For 8 crystals of space group I422, elastic constant C44, shear modulus and formation energy were calculated with MACE-MPA-0 using MACE. The results are listed below.

```
crystal  C44 (GPa)  shear modulus (GPa)  formation energy (eV/atom)
LiIn4Cu       7.80                10.56                      −0.073
Zr4CoHg      23.88                20.05                      −0.077
MnFeSi4      46.77                68.69                      −0.251
Sr4LiMg       9.82                 8.47                      −0.006
In4CuAu       9.11                13.02                      −0.083
Al4CuIr      55.35                55.51                      −0.468
AgAuPb4      10.61                10.16                      −0.035
NiAuPb4      11.98                14.02                       0.044
```

Elastic constant C44 is highest for Al4CuIr (55.35 GPa) and lowest for LiIn4Cu (7.80 GPa). In most pairs of crystals, the one with the higher elastic constant C44 also has the higher shear modulus. Sr4LiMg and LiIn4Cu run against this tendency. Sr4LiMg has the higher elastic constant C44, 9.82 GPa against 7.80 GPa, yet its shear modulus is lower: 8.47 GPa against 10.56 GPa. Another exception: AgAuPb4 has a higher elastic constant C44 than In4CuAu (10.61 GPa versus 9.11 GPa), while its shear modulus is lower (10.16 GPa versus 13.02 GPa).